Here we have 11 crystals that contain indium. Their formation energy and volume per atom were computed with MACE-MPA-0, using MACE. The mean atomic mass simply comes from the formula and is not an output of the calculations.

```
crystal,structure,formation energy (eV/atom),mean atomic mass (u),volume per atom (Å³)
Al3InN4,Pm-3m,-0.6545,31,9.868
Al3Ga4InO12,R3,-2.3603,33,9.872
Sc2AlInN4,Pmmm,-1.1323,36,11.219
Al2InP3,Cm,-0.4817,44,22.603
ScGa2InN4,R3m,-0.3969,44,10.972
GaIn3Cu4O8,P-3m1,-1.2932,50,13.639
Al3In2AsP4,R3m,-0.4257,51,23.444
ScIn5N6,Pmm2,-0.2234,59,15.947
Ba2In2O5,Ima2,-2.1881,65,17.793
AlGaIn4As6,P3m1,-0.2847,84,27.636
In2Te2S,Cm,-0.3838,103,34.039
```

On the whole, the volume per atom follows the mean atomic mass: a crystal with a higher mean atomic mass usually has a larger volume per atom. Look at ScIn5N6 and Al2InP3 to see that the rule is not strict: ScIn5N6 has a higher mean atomic mass (59 u against 44 u), but a smaller volume per atom (15.947 Å³ against 22.603 Å³). For GaIn3Cu4O8 the mean atomic mass is 50 u, for Al3In2AsP4 it is 51 u, which is nearly the same. The volume per atom, however, is 13.639 Å³ for GaIn3Cu4O8 and 23.444 Å³ for Al3In2AsP4. Of all entries, In2Te2S has the largest volume per atom, at 34.039 Å³, and Al3InN4 the smallest, at 9.868 Å³. Averaged over the 4 crystals that contain nitrogen, the volume per atom is 12.002 Å³, compared with 21.289 Å³ for the rest.

Not every crystal in this list is known to be makeable, and some exist only on paper. Calculations of this kind cannot settle that.